The table lists the surface energy relative to the bulk and H2, minimum direct gap and ionisation energy of 9 films with (001) faces, calculated with PBEsol in GPAW.

\begin{tabular}{lrrrrr}
\hline
crystal & crystal structure & film & surface energy against bulk and H2 (J/m²) & minimum direct gap (eV) & ionisation energy (eV) \\
\hline
SiGe2(001) & C2/c & 16.2 Å, H-capped & 0.245 & 0.70 & 4.44 \\
Si(001) & diamond & 5.4 Å, H-capped & 0.487 & 1.92 & 5.36 \\
SiGe(001) & C2/c & 8.3 Å, H-capped & 0.531 & 1.35 & 4.95 \\
SiGeSn(001) & C2/m & 10.6 Å, H-capped & 0.566 & 0.84 & 4.65 \\
Ge(001) & diamond & 5.7 Å, H-capped & 0.596 & 1.83 & 5.10 \\
Ge3Sn(001) & C2/m & 14.3 Å, H-capped & 0.606 & 0.22 & 4.38 \\
Sn(001) & diamond & 11.4 Å, H-capped & 0.634 & 0.52 & 4.75 \\
GeSn(001) & Pmma & 6.2 Å, H-capped & 0.763 & 0.67 & 4.92 \\
SiSn(001) & Pmma & 12.1 Å, H-capped & 0.813 & 0.26 & 4.38 \\
\hline
\end{tabular}

As a rule, though not without exception, the crystals with a larger minimum direct gap show a lower surface energy relative to the bulk and H2. The tendency does not hold for Ge(001) and SiGe2(001). Although Ge(001) has a larger minimum direct gap (1.83 eV, against 0.70 eV for SiGe2(001)), its surface energy relative to the bulk and H2 of 0.596 J/m² is higher than the 0.245 J/m² of SiGe2(001). In terms of surface energy relative to the bulk and H2, SiSn(001) (0.813 J/m²) and SiGe2(001) (0.245 J/m²) mark the two ends of the range.